This table covers 15 films that contain aluminium. It shows ionisation energy, mean nearest-neighbour distance, electron affinity and minimum direct gap. Each value is an r2SCAN result from VASP.

```
crystal	crystal structure	film	ionisation energy (eV)	mean nearest-neighbour distance (Å)	electron affinity (eV)	minimum direct gap (eV)
AlN(10-10)	P6_3/mmc	14.3 Å	4.7	1.887	2.39	2.3
Al2PN(100)	P-4m2	8.9 Å	4.9	2.028	3.95	1.6
Al3Sb2As(010)	Imm2	12.7 Å	5.1	2.532	4.18	1.4
AlGaInAs3(010)	Imm2	6.2 Å	5.2	2.490	4.71	1.1
AlInSbP(11-20)	P3m1	6.4 Å	5.4	2.461	4.29	1.4
Al2GaAs3(010)	Imm2	12.1 Å	5.4	2.439	4.04	2.0
Ga3AlAs4(11-20)	P3m1	10.0 Å	5.4	2.431	3.82	1.8
Al3AsP2(010)	Imm2	5.9 Å	5.5	2.352	5.03	0.9
Al2InN3(110)	Cmc2_1	9.8 Å	5.5	1.893	3.51	2.0
AlAs(110)	zinc blende	6.0 Å	5.6	2.436	4.98	0.8
AlGa2InP4(010)	Cm	9.8 Å	5.7	2.358	3.77	2.0
AlInAsP(11-20)	P3m1	8.2 Å	5.7	2.409	3.69	2.1
AlGaAsN(11-20)	R3m	3.6 Å	5.9	1.964	3.34	2.7
AlP(10-10)	wurtzite	10.0 Å	5.9	2.315	3.74	2.4
Al2O3(100)	C2/m	17.2 Å	7.1	1.783	1.88	5.5
```

Compare the two ends. Al3AsP2(010) shows the largest electron affinity, 5.03 eV. Al2O3(100) shows the smallest electron affinity, 1.88 eV. As a rule, a larger minimum direct gap goes with a smaller electron affinity. Some crystals may not follow it. One exception is Al2GaAs3(010) compared with Ga3AlAs4(11-20). The minimum direct gap of Al2GaAs3(010) is larger (2.0 eV against 1.8 eV). Its electron affinity, 4.04 eV, is still larger than the 3.82 eV of Ga3AlAs4(11-20). AlP(10-10) and Al2InN3(110) also break the pattern. AlP(10-10) has the larger minimum direct gap, 2.4 eV against 2.0 eV. Yet its electron affinity is larger: 3.74 eV against 3.51 eV. Group the crystals by whether they contain arsenic. There are 8 that do, with a mean electron affinity of 4.22 eV. The others have a mean of 3.36 eV.